Results for films with (100) faces: minimum direct gap, ionisation energy and electron affinity

All values in the table were calculated with HSE06@PBE using GPAW. They cover the minimum direct gap, ionisation energy and electron affinity of 18 films with (100) faces. Before these calculations, all structures were relaxed with PBE.

| crystal | crystal structure | film | minimum direct gap (eV) | ionisation energy (eV) | electron affinity (eV) |
|---|---|---|---|---|---|
| Si3Pb2C5(100) | C2 | 7.5 Å | 0.88 | 3.92 | 3.3 |
| As2Te3(100) | C2/m | 7.0 Å | 1.19 | 5.08 | 4.1 |
| SrAgSeF(100) | P4/nmm | 6.3 Å | 1.44 | 4.32 | 2.9 |
| Si3Ge(100) | P2/m | 19.2 Å, H-capped | 1.50 | 4.95 | 3.6 |
| SiGe(100) | Pmma | 15.8 Å, H-capped | 1.54 | 4.79 | 3.4 |
| GaTlTeSe(100) | P4/mbm | 8.5 Å | 1.58 | 5.82 | 4.6 |
| AlIn2AsP2(100) | Imm2 | 8.3 Å | 2.11 | 5.75 | 3.6 |
| InAlN2(100) | Pna2_1 | 8.6 Å | 2.13 | 6.12 | 4.1 |
| GaIn2P3(100) | I-4m2 | 4.1 Å | 2.24 | 5.80 | 3.6 |
| SnO2(100) | rutile | 14.5 Å | 2.71 | 9.39 | 6.7 |
| CsPbBr3(100) | I4/mcm | 4.2 Å | 2.76 | 6.49 | 3.7 |
| ZnO(100) | P4_2/mnm | 5.6 Å | 3.15 | 7.00 | 3.9 |
| Zn3SO2(100) | Imm2 | 5.2 Å | 3.40 | 7.20 | 3.9 |
| GeO2(100) | rutile | 11.2 Å | 3.44 | 9.71 | 6.3 |
| NbGaO4(100) | Cmmm | 6.5 Å | 3.86 | 8.93 | 5.2 |
| AlGaO3(100) | C2/m | 5.2 Å | 4.03 | 8.05 | 4.1 |
| Na3HF2(100) | C2/m | 10.0 Å | 4.55 | 5.32 | 0.8 |
| CdSO4(100) | Pmn2_1 | 16.4 Å | 4.94 | 9.00 | 4.4 |

A higher ionisation energy mostly goes with a larger electron affinity. Compare CsPbBr3(100) and As2Te3(100): ionisation energy 6.49 eV and 5.08 eV, electron affinity 3.7 eV and 4.1 eV. Despite the higher ionisation energy, CsPbBr3(100) has the smaller electron affinity.